For this part of the work we calculated the density, elastic constant C12 and mean nearest-neighbour distance of 8 crystals that contain oxygen, using PBE as implemented in CP2K, and the results are collected in the table below.

| crystal | structure | density (g/cm³) | C12 (GPa) | mean nearest-neighbour distance (Å) |
|---|---|---|---|---|
| Ag2O | Pn-3m | 6.795 | 67 | 2.095 |
| BaZrO3 | cubic perovskite | 5.987 | 79 | 2.300 |
| ZrHfTiSiO8 | I-4m2 | 5.603 | 84 | 1.792 |
| ZnO | P4_2/mnm | 5.176 | 93 | 1.975 |
| BaVO3 | cubic perovskite | 6.212 | 100 | 2.156 |
| NbAlPb2O6 | P4/mmm | 8.246 | 106 | 2.118 |
| SnO2 | rutile | 6.476 | 129 | 2.108 |
| ZrO2 | P4_2/mnm | 5.226 | 171 | 2.114 |

- Among these crystals, ZrO2 has the highest elastic constant C12, at 171 GPa, while Ag2O has the lowest, at 67 GPa.
- As far as this table shows, the mean nearest-neighbour distance and the elastic constant C12 vary independently of each other.
- Ag2O and ZrO2 have almost the same mean nearest-neighbour distance (2.095 Å and 2.114 Å), yet their elastic constant C12 differs clearly, at 67 GPa and 171 GPa.